# Minimum direct gaps of crystals of two elements

This table covers minimum direct gaps for 12 crystals of two elements. The numbers come from calculations. They were run in VASP with HSE06. A separate method was used for the structures. They were relaxed with PBEsol first. The atomic mass column needs no calculation. The formula fixes it.

| crystal | mean atomic mass (u) | minimum direct gap (eV) |
|---|---|---|
| BN (wurtzite) | 12 | 9.97 |
| SrF2 (fluorite) | 42 | 9.20 |
| CO2 (P4_12_12) | 15 | 9.08 |
| LiBr (wurtzite) | 43 | 6.16 |
| GeO2 (P4_32_12) | 35 | 5.12 |
| TiO2 (Pnma) | 27 | 4.96 |
| MgS (rock salt) | 28 | 4.93 |
| Sc2O3 (P6/mmm) | 28 | 3.47 |
| Rb2S (P6_3/mmc) | 68 | 3.17 |
| RuS2 (Pa-3) | 55 | 1.96 |
| ZnSe (P6_3/mmc) | 72 | 1.05 |
| PbS (NiAs type) | 120 | 0.21 |

Compare the mean atomic mass with the minimum direct gap. Crystals with a higher mean atomic mass mostly have a smaller minimum direct gap. This is a tendency, not a rule. Not every pair fits. SrF2 has the higher mean atomic mass, 42 u compared with 27 u for TiO2. Its minimum direct gap, 9.20 eV, is larger than the 4.96 eV of TiO2. LiBr and Sc2O3 break the tendency too. LiBr has the higher mean atomic mass, with 43 u against 28 u. Yet its minimum direct gap is larger. It is 6.16 eV, against 3.47 eV for Sc2O3. Group the crystals by whether they contain sulfur. The 4 that do average 2.57 eV in minimum direct gap. The others average 6.13 eV. The top value of the minimum direct gap belongs to BN: 9.97 eV. The bottom value belongs to PbS: 0.21 eV.